Below are 12 crystals of two elements with their Fermi velocity and density. Every value comes from an r2SCAN calculation in the unnamed code.

```
crystal   structure  mean Fermi velocity (×10⁵ m/s)  density (g/cm³)
TaCu2        P6/mmm                           5.471            12.62
RhRu           P3m1                           4.837            12.42
PaC       rock salt                           4.641            12.26
AuSn      CsCl type                          12.865            12.04
Nb2W      CdI2 type                           4.856            11.94
CuRh           Pmmn                           2.537            10.79
Ag3Pd        I4/mmm                          11.080            10.76
GaAg3    Cu3Au type                          12.001             9.65
MnFe3         P-6m2                           3.266             9.25
Cu3Ge        I4/mmm                           8.948             8.84
GePb      NiAs type                          10.246             8.79
YAg2         I4/mmm                           6.024             7.95
```

Of all entries, TaCu2 shows the highest density and YAg2 the lowest density. For these crystals, the density and the Fermi velocity appear unrelated.